**Surface energy, work function and band gap across films with (11-20) faces that contain lead**

We look at 10 films with (11-20) faces that contain lead. Their surface energy, work function and band gap were calculated with PBEsol. The code was the unnamed code.

```
crystal            crystal structure    film  surface energy (J/m²)  work function (eV)  band gap (eV)
Ti4HgPbC2(11-20)               P-6m2   6.3 Å                    2.2                3.67          0.000
Si7Pb(11-20)                     R3m   9.9 Å                    1.2                4.53          0.000
ThPb(11-20)                     R-3m   3.5 Å                    1.1                3.39          0.000
TaPbSe2(11-20)                 P-6m2   3.4 Å                    0.9                4.49          0.000
SiGe2Pb(11-20)                  P3m1   6.3 Å                    0.7                4.89          0.000
Li4Ag2PbBi(11-20)                R3m   9.4 Å                    0.6                4.00          0.000
CdPbTe2(11-20)                  R-3m  11.2 Å                    0.4                4.55          0.000
PbTe(11-20)                NiAs type  11.2 Å                    0.4                4.33          0.000
GeSnPb3C3(11-20)                P3m1   5.9 Å                    0.2                4.21          0.000
GePb2C(11-20)                    R3m   6.1 Å                   -0.1                3.37          0.000
```

The highest surface energy in the table belongs to Ti4HgPbC2(11-20). The lowest belongs to GePb2C(11-20). There is no clear link between work function and surface energy in these data.